Point defects in crystals that contain selenium, calculated maximum atomic spin moment and gap between filled and empty levels

Values of maximum atomic spin moment and gap between filled and empty levels for 10 point defects in crystals that contain selenium are given below. They were calculated with VASP at the HSE06 level. Structures were taken from an earlier relaxation with r2SCAN.

```
crystal     crystal structure                                                       defect  max. spin moment of an atom (μB)  gap between filled and empty levels (eV)
MnGa2Se4                  I-4                                   Cr-doped, cell of 35 atoms                              4.47                                     1.909
Mg2CdSe3                   Cc                                   As-doped, cell of 36 atoms                              0.33                                     1.047
AlIn3Se4                    –                            Sn-doped, sheet, cell of 24 atoms                              0.16                                     0.772
Cd5HgSe5S                  R3                                   Sb-doped, cell of 48 atoms                              0.39                                     0.766
Ga2CdSe4                  I-4                                   Ge-doped, cell of 35 atoms                              0.14                                     0.587
Cu2ZnSnSe4                I-4                                   Ni-doped, cell of 32 atoms                              0.95                                     0.581
Mg2SeS                    R3m                                   In-doped, cell of 28 atoms                              0.30                                     0.552
WSeS                        –                                              14.3% Bi, sheet                              0.20                                     0.375
Cr4AlCuSe8              F-43m  Cu-on-Se antisite (next to 3 Cr and 1 Cu), cell of 28 atoms                              3.47                                     0.000
Cr2CdSe4               spinel                                 Cd vacancy, cell of 27 atoms                              3.21                                     0.000
```

Knowing the gap between filled and empty levels of a crystal here says little about its maximum atomic spin moment.